## Results for crystals that contain oxygen: elastic constant C13, longitudinal speed of sound, minimum optical phonon frequency and Debye temperature

Listed below are the elastic constant C13, longitudinal speed of sound, minimum optical phonon frequency and Debye temperature of 8 crystals that contain oxygen, as calculated with SevenNet-0 in SevenNet.

| crystal | C13 (GPa) | longitudinal speed of sound (km/s) | min. optical phonon at Γ (cm⁻¹) | elastic Debye temperature (K) |
|---|---|---|---|---|
| CuSbSO (R3m) | 8.4 | 3.402 | 54.6 | 160.76 |
| NaPbO2 (P4/mmm) | 29.9 | 4.309 | -100.7 | 341.08 |
| Ca3SeO2 (P-3m1) | 35.6 | 5.724 | 103.5 | 411.09 |
| HfSnSO2 (P4/mmm) | 41.5 | 5.442 | -122.6 | 373.18 |
| Ba3CdSb2O9 (P-3m1) | 70.3 | 5.338 | 40.6 | 399.17 |
| Y3AlO6 (R3) | 87.2 | 6.772 | 151.7 | 510.87 |
| ScGa2InO6 (P3m1) | 100.3 | 6.453 | 70.8 | 433.45 |
| YV2InO8 (I-4) | 102.3 | 6.078 | 110.3 | 397.94 |

In most cases, the crystal with the higher longitudinal speed of sound also has the higher minimum optical phonon frequency. This does not hold for HfSnSO2 and CuSbSO. The longitudinal speed of sound of HfSnSO2 is higher (5.442 km/s against 3.402 km/s), but its minimum optical phonon frequency of -122.6 cm⁻¹ is lower than the 54.6 cm⁻¹ of CuSbSO.

Y3AlO6 has the highest minimum optical phonon frequency of all entries (151.7 cm⁻¹), while HfSnSO2 has the lowest (-122.6 cm⁻¹). Although HfSnSO2 and Ba3CdSb2O9 are close in longitudinal speed of sound, at 5.442 km/s and 5.338 km/s, their minimum optical phonon frequency is quite different (-122.6 cm⁻¹ and 40.6 cm⁻¹). In this table, imaginary phonon frequencies are listed as negative values. If you see one, the structure is not stable in the form it was computed in.